# Calculated effective hole mass, effective electron mass and band gap: crystals of four elements

The table below lists the effective hole mass, effective electron mass and band gap of 7 crystals of four elements, calculated with HLE16 in VASP. Before these calculations, the structures had been relaxed with another method, r2SCAN. You do not need a calculation for the mean atomic mass: it is determined by the formula alone.

| crystal | structure | hole mass (mₑ) | electron mass (mₑ) | band gap (eV) | mean atomic mass (u) |
|---|---|---|---|---|---|
| LiLuRhSb | F-43m | 0.2 | 0.27 | 0.311 | 102 |
| Zn3HgSeS3 | P3m1 | 0.7 | 0.25 | 2.072 | 71 |
| LiScRhSb | F-43m | 0.4 | 0.51 | 0.686 | 69 |
| Zn3CdSeS3 | P3m1 | 0.6 | 0.26 | 2.789 | 60 |
| Mg2GaAuS4 | I-42m | 2.9 | 0.31 | 2.654 | 55 |
| Mg2GaAgS4 | I-42m | 2.8 | 0.38 | 3.473 | 44 |
| YAl2Ga3N6 | P-4m2 | 1.2 | 0.34 | 2.544 | 36 |

The largest band gap in the table belongs to Mg2GaAgS4 and the smallest band gap to LiLuRhSb. If you compare the effective hole mass and the band gap column, you will see that a larger effective hole mass mostly goes with a larger band gap. Not every pair fits. Take YAl2Ga3N6 (effective hole mass 1.2 mₑ, band gap 2.544 eV) and Zn3CdSeS3 (effective hole mass 0.6 mₑ, band gap 2.789 eV): YAl2Ga3N6 has the larger effective hole mass, yet its band gap is smaller. The 4 crystals that contain sulfur have a mean band gap of 2.747 eV, the others one of 1.180 eV. Calculations of this kind do not tell us whether all of these crystals can be made. Some of them exist only on paper.